**Calculated densities of states near the Fermi level of crystals with the cubic Laves structure**

Below are the densities of states near the Fermi level of 10 crystals with the cubic Laves structure. The values come from PBEsol calculations done in GPAW, not from measurement. The geometries used here come from an earlier relaxation with PBE. The column with the mean atomic mass needs no calculation, since the formula fixes it.

| crystal | DOS within 0.2 eV of the Fermi level (states/eV per atom) | mean atomic mass (u) |
|---|---|---|
| LuAl2 | 0.589 | 76 |
| ZrFe2 | 0.769 | 68 |
| ScNi2 | 0.779 | 54 |
| SrIr2 | 1.077 | 157 |
| ZrMn2 | 1.107 | 67 |
| ScCo2 | 1.210 | 54 |
| ZrZn2 | 1.277 | 74 |
| ZrCo2 | 1.314 | 70 |
| TaCo2 | 1.534 | 100 |
| Co2Mo | 1.645 | 71 |

For these crystals, knowing the density of states near the Fermi level tells you little about the mean atomic mass. For the 4 entries that contain cobalt, the density of states near the Fermi level averages 1.426 states/eV per atom. The remaining entries average 0.933 states/eV per atom.